The table lists volume per atom and density for 11 elemental crystals, calculated with PBE in the unnamed code.

```
crystal      volume per atom (Å³)  density (g/cm³)
Y (Pm-3n)                    33.7              4.4
Sr (I4/mcm)                  59.1              2.5
Sb (bcc)                     27.3              7.4
P (P4_2/m)                   20.5              2.5
Cs (Pm-3m)                  125.9              1.8
La (hcp)                     37.7              6.1
Pt (Cmce)                    16.3             19.9
As (P-3m1)                   33.9              3.7
Au (fcc)                     18.0             18.2
Na (bcc)                     37.0              1.0
Cl (Cmmm)                    43.8              1.3
```

As a rule, the density is lower in crystals whose volume per atom is larger. The tendency does not hold for La and P. Despite a larger volume per atom (37.7 Å³ against 20.5 Å³), La has a higher density, 6.1 g/cm³ against 2.5 g/cm³. La is denser than P although it has the larger volume per atom. The reason is atomic mass: its atoms average 139 u, against 31 u for P. Density is mean atomic mass over volume per atom, so the heavier atoms decide it. Pt has the highest density, 19.9 g/cm³. Na has the lowest, 1.0 g/cm³.

Volumes calculated with PBE are usually a little larger than measured ones, so densities end up a little too low.